### Calculated maximum atomic spin moments for crystals of three elements

The table below lists the maximum atomic spin moments of 14 crystals of three elements, calculated with r2SCAN in VASP. All structures had been relaxed with PBE+U before these calculations were made. Note on the columns: the mean atomic mass is obtained from the formula, not from the calculations.

| crystal | structure | max. spin moment of an atom (μB) | mean atomic mass (u) |
|---|---|---|---|
| CoCu4O3 | Ima2 | 2.5 | 45 |
| Mn3AsO7 | R3m | 3.8 | 32 |
| Mg3Cr2O7 | Cmcm | 2.2 | 24 |
| VPO4 | Cmcm | 1.9 | 24 |
| CaNi2O3 | Immm | 1.6 | 34 |
| MnBiO3 | Pnma | 3.8 | 62 |
| Cr3InO6 | R3 | 3.0 | 37 |
| Nb2VO6 | P4_2/mnm | 2.4 | 37 |
| Mn3Ni2O8 | Cmce | 2.9 | 32 |
| Y3FeO6 | Cmc2_1 | 4.0 | 42 |
| MgV2F8 | I4/mmm | 1.9 | 25 |
| SrCr4O8 | R-3m | 2.8 | 33 |
| VAu2O3 | C2/c | 0.4 | 82 |
| Zr2NiO5 | Cmcm | 1.7 | 40 |

- The maximum atomic spin moment is largest for Y3FeO6 and smallest for VAu2O3, at 4.0 μB and 0.4 μB respectively.
- Plotting the mean atomic mass against the maximum atomic spin moment for these entries gives no recognizable trend.
- The 3 crystals that contain manganese have a mean maximum atomic spin moment of 3.5 μB. The others have a mean of 2.2 μB.